### Crystals with the cubic perovskite structure: electronic permittivity, minimum direct gap and minimum optical phonon frequency

We consider here 9 crystals with the cubic perovskite structure, whose electronic permittivity, minimum direct gap and minimum optical phonon frequency were computed with PBE in Quantum ESPRESSO 7.5 and are listed in the table that follows.

```
crystal  electronic relative permittivity  minimum direct gap (eV)  min. optical phonon at Γ (cm⁻¹)
MgAgF3                                2.8                    2.673                            53.83
SiPbO3                                5.9                    3.292                           107.46
RbZnF3                                2.5                    4.862                           111.77
KCaF3                                 2.0                    6.338                           −35.52
CaLiF3                                2.4                    6.600                           −94.56
BaLiF3                                2.6                    6.646                           112.51
CsMgF3                                2.4                    6.712                           140.52
RbMgF3                                2.2                    7.113                           137.13
KMgF3                                 2.1                    7.284                           139.81
```

There is a general tendency for the minimum optical phonon frequency to be higher in those crystals whose minimum direct gap is larger. Compare CaLiF3 with SiPbO3: the minimum direct gap is larger for CaLiF3 (6.600 eV, against 3.292 eV), whereas the minimum optical phonon frequency is lower (−94.56 cm⁻¹, against 107.46 cm⁻¹). No monotonic trend in minimum optical phonon frequency is seen in the series KMgF3 139.81 cm⁻¹, RbMgF3 137.13 cm⁻¹, CsMgF3 140.52 cm⁻¹, although only one element changes, moving down its group.

A negative figure among the phonon frequencies tabulated here should be understood as an imaginary frequency, from which it follows that the structure is not stable in this form.